For each of the 11 crystals that contain antimony below, the Young's modulus and formation energy were calculated with PET-MAD-S 1.6, using UPET 0.3.1.

```
crystal,structure,Young's modulus (GPa),formation energy (eV/atom)
Al6SbAs2P3,C2,102,-0.5769
Al4SbAs2P,Pmm2,95,-0.5250
AlGa4Sb4P,Cm,82,-0.2608
CaZn2SbP,P3m1,79,-0.6649
GaSb,zinc blende,72,-0.2381
AlIn3SbAs3,P3m1,67,-0.3333
GaIn3Sb3P,Amm2,61,-0.2463
GaIn2Sb3,Imm2,60,-0.2274
GaIn3Sb3As,Amm2,58,-0.2603
Ga5SbAs6,P31m,37,-0.2185
SnBiSbTe4,C2/m,33,-0.0667
```

The formation energy and the Young's modulus tend to move in opposite directions across the table. Al4SbAs2P and CaZn2SbP run against this trend. The Young's modulus of Al4SbAs2P is higher (95 GPa versus 79 GPa), while its formation energy is higher (-0.5250 eV/atom versus -0.6649 eV/atom). Among the 5 crystals that contain phosphorus, the formation energy averages -0.4548 eV/atom. Among the remaining crystals it averages -0.2240 eV/atom.

Calculations of this kind do not show whether all of these crystals can be made, and some exist only on paper.